**Mean nearest-neighbour distance and density of crystals of space group Pm**

Calculated mean nearest-neighbour distance and density are given for 18 crystals of space group Pm. The calculations were done with MACE-MPA-0 in MACE 0.3.16.

| crystal | mean nearest-neighbour distance (Å) | density (g/cm³) |
|---|---|---|
| TiCo3Ir3Mo | 2.60 | 14.1 |
| Pd3PtGe4 | 2.52 | 10.1 |
| W3MoSi6Ge2 | 2.60 | 9.6 |
| Ni3PtSi4 | 2.32 | 7.8 |
| CrCoNi2B4 | 1.96 | 7.0 |
| Zn6WMoN8 | 1.95 | 6.5 |
| MgIn2SnN4 | 2.10 | 5.8 |
| HfMoO5 | 1.91 | 5.8 |
| BaTiO3 | 2.07 | 5.7 |
| SiGe3Sn4 | 2.54 | 5.2 |
| AlGaIn2Sb4 | 2.73 | 5.1 |
| Si2Ge3SnN8 | 1.81 | 4.7 |
| Si4GeSnN8 | 1.77 | 4.1 |
| Mg5CdTe6 | 2.82 | 4.0 |
| AlGa2InP4 | 2.41 | 3.8 |
| Al4SbPN2 | 2.08 | 3.7 |
| Mg3CoO4 | 1.98 | 3.3 |
| Li2Al2Se3S | 2.32 | 3.1 |

At the top of the range in mean nearest-neighbour distance stands Mg5CdTe6, with 2.82 Å. At the bottom stands Si4GeSnN8, with 1.77 Å. In this table, no clear relation is seen between density and mean nearest-neighbour distance.